The following table summarises the density, mean nearest-neighbour distance, net spin moment per atom and band gap of 11 crystals that contain oxygen, each calculated with PBE as implemented in Quantum ESPRESSO. With PBE, calculated band gaps tend to be smaller than measured values.

```
crystal            structure  density (g/cm³)  mean nearest-neighbour distance (Å)  net moment per atom (μB)  band gap (eV)
TiCrO3                   R3c             4.86                               1.9863                      0.40            0.0
BaSrReSnO6              P3m1             4.96                               2.1010                      0.10            0.0
MnPtO4                  Cmmm             8.40                               1.9304                      0.52            0.0
SrMnO3      cubic perovskite             5.58                               2.0798                      0.60            0.0
MnCdO2                P4/mmm             6.62                               2.3199                      1.24            0.0
Cr3GeO8                 Pmmm             5.09                               1.9074                      0.50            0.0
La2MgCrO6                R-3             6.23                               2.0378                      0.20            0.0
LaTiAl2O6             P4/mmm             5.44                               1.9890                      0.10            0.0
GaCuO2                  P3m1             5.50                               1.9221                      0.05            0.0
SrMnO3              P6_3/mmc             4.96                               2.0794                      0.60            0.2
MnIn2O4               spinel             6.13                               2.1266                      0.00            0.3
```

Of all entries, MnPtO4 shows the highest density, at 8.40 g/cm³, while TiCrO3 shows the lowest density, at 4.86 g/cm³. For these crystals, the mean nearest-neighbour distance and the density appear to vary independently of each other. Averaged over the 5 crystals that contain manganese, the density is 6.34 g/cm³. For the others, the mean is 5.35 g/cm³. The mean nearest-neighbour distance hardly distinguishes MnPtO4 (1.9304 Å) from GaCuO2 (1.9221 Å), but the density does: 8.40 g/cm³ against 5.50 g/cm³.